## Crystals that contain silver: calculated volume per atom, maximum zone-centre phonon frequency without LO shift and effective electron mass

Here we gather the calculated volume per atom, maximum zone-centre phonon frequency without LO shift and effective electron mass of 12 crystals that contain silver. Every value was obtained with r2SCAN using the unnamed code.

```
crystal,volume per atom (Å³),"max. phonon at Γ, no LO shift (cm⁻¹)",electron mass (mₑ)
Ag2SO4 (Fddd),13.7,1082.00,0.47
KAgSiO3 (C2/c),14.0,983.35,0.43
AgPO3 (Fd-3m),9.7,840.45,0.32
LiAgB2Te4 (I-4),23.9,527.81,0.57
ZnAg2SiS4 (Pmn2_1),20.8,527.29,0.23
BeAg2GeS4 (I-4),19.8,512.27,0.24
TaAgS3 (R3c),20.4,460.53,0.48
AlAgSeS (I2_12_12_1),22.8,429.54,0.21
TiZnCuAgS4 (I-4),20.2,404.97,1.36
Ag2SiTe3 (Cmc2_1),30.5,366.24,0.13
SrAg2S2 (I4_1/amd),23.9,338.77,0.34
Ag3SbS3 (R3c),22.8,334.71,0.42
```

Ag2SO4 stands out with a maximum zone-centre phonon frequency without LO shift of 1082.00 cm⁻¹, the highest in the table, while the maximum zone-centre phonon frequency without LO shift of Ag3SbS3, at 334.71 cm⁻¹, is the lowest. As a tendency, the crystals whose volume per atom is larger show a lower maximum zone-centre phonon frequency without LO shift, even if a few do not fit. A counterexample is provided by LiAgB2Te4, whose volume per atom of 23.9 Å³ is larger than the 20.2 Å³ of TiZnCuAgS4, while its maximum zone-centre phonon frequency without LO shift (527.81 cm⁻¹) is nevertheless higher than the 404.97 cm⁻¹ of TiZnCuAgS4. Among the crystals in the table, 3 contain oxygen. Their mean maximum zone-centre phonon frequency without LO shift is 968.60 cm⁻¹, whereas the mean for the others is 433.57 cm⁻¹.